Crystals that contain lead compared by band gaps

For 15 crystals that contain lead, the band gaps were computed at the HSE06@PBE level with GPAW 26.7.0. The table gives the results. The crystal structures had been relaxed with r2SCAN before these calculations. Unlike the other columns, the mean atomic mass comes from the formula and not from the calculations.

| crystal | structure | mean atomic mass (u) | band gap (eV) |
|---|---|---|---|
| CdPbTe2 | P3m1 | 143.70 | 1.2 |
| PbIF | P4/nmm | 117.70 | 2.7 |
| WPbO4 | I4_1/a | 75.84 | 4.5 |
| SnPbI2F2 | P4mm | 102.95 | 2.4 |
| CaMoPb2O6 | Fm-3m | 64.64 | 3.5 |
| PbZrO3 | P4mm | 69.28 | 3.2 |
| Pb4TeSe3 | Pm-3m | 149.16 | 0.6 |
| Zn4Cd2SnPbTe8 | Pm | 114.57 | 1.3 |
| CdPbSeS | P3m1 | 107.66 | 1.0 |
| Pb4TeSeS2 | C2/m | 137.44 | 0.9 |
| MgPbTeSe | R3m | 109.52 | 0.9 |
| Pb4Te3S | C2/m | 155.46 | 1.0 |
| In2PbO4 | Ama2 | 71.55 | 3.6 |
| Si4GeSn2PbO16 | Cm | 36.90 | 3.4 |
| HfSiGePbO8 | P-1 | 51.20 | 2.9 |

The band gap is largest for WPbO4 at 4.5 eV and smallest for Pb4TeSe3 at 0.6 eV. The table shows a tendency for the band gap to drop as the mean atomic mass rises. An exception appears between WPbO4 (mean atomic mass 75.84 u, band gap 4.5 eV) and HfSiGePbO8 (mean atomic mass 51.20 u, band gap 2.9 eV). The mean atomic mass is higher for WPbO4, but its band gap is larger.